For 8 crystals that contain titanium, the bulk modulus, maximum zone-centre phonon frequency without LO shift and volume per atom given below were computed with UPET at the PET-OMat-S level.

```
crystal    structure  bulk modulus (GPa)  max. phonon at Γ, no LO shift (cm⁻¹)  volume per atom (Å³)
TiVMnFe         P4mm               198.9                                371.14                  12.4
TiCrH           Amm2               169.3                               1711.03                  10.1
TiNbCu3         I4mm               145.0                                243.52                  14.2
ZrHf2TiN4       C2/m               242.4                                545.83                  11.4
TiMo2N3        P-3m1               312.9                                567.66                  10.0
TiNb7N8         P2/m               278.1                                552.82                  10.9
Ti3TaC4        P-43m               167.4                                746.46                  13.5
TiAlCoIr        Pmmm               187.6                                359.51                  13.7
```

The highest maximum zone-centre phonon frequency without LO shift in the table, 1711.03 cm⁻¹, belongs to TiCrH, and the lowest, 243.52 cm⁻¹, to TiNbCu3. Crystals with a higher maximum zone-centre phonon frequency without LO shift tend to have a smaller volume per atom. A counterexample is given by Ti3TaC4 and ZrHf2TiN4. With a maximum zone-centre phonon frequency without LO shift of 746.46 cm⁻¹, Ti3TaC4 exceeds ZrHf2TiN4 (545.83 cm⁻¹) in this respect, but its volume per atom, 13.5 Å³, is larger than the 11.4 Å³ found for ZrHf2TiN4. Whether all of these crystals can actually be made is not determined by calculations of this type, and some exist only in theory.